Calculated density and volume per atom: crystals that contain hafnium

The table below lists the density and volume per atom of 6 crystals that contain hafnium, calculated with PBEsol in CP2K. The mean atomic mass follows from the formula of each crystal, so it is not a calculated result.

```
crystal,density (g/cm³),mean atomic mass (u),volume per atom (Å³)
HfOs2 (P6_3/mmc),19.1,186.32,16.193
Hf8C3N3 (C2/m),13.3,107.57,13.441
HfVNi2 (P4/mmm),10.6,86.70,13.592
HfSnPb2O6 (I4mm),9.5,80.76,14.090
HfSiCN (Cm),8.9,58.15,10.875
HfGeO4 (I4_1/amd),7.5,52.52,11.583
```

Of all crystals in the table, HfOs2 has the largest volume per atom (16.193 Å³), and HfSiCN has the smallest volume per atom (10.875 Å³). As a tendency, a crystal with a larger volume per atom also has a higher density. HfSnPb2O6 and Hf8C3N3 go against this tendency. The volume per atom is 14.090 Å³ for HfSnPb2O6 and 13.441 Å³ for Hf8C3N3, so it is larger for HfSnPb2O6, but the density of HfSnPb2O6 is lower: 9.5 g/cm³ compared with 13.3 g/cm³. To get the density, divide the mean atomic mass (in u) by the volume per atom (in Å³) and multiply by 1.6605. The result is in g/cm³.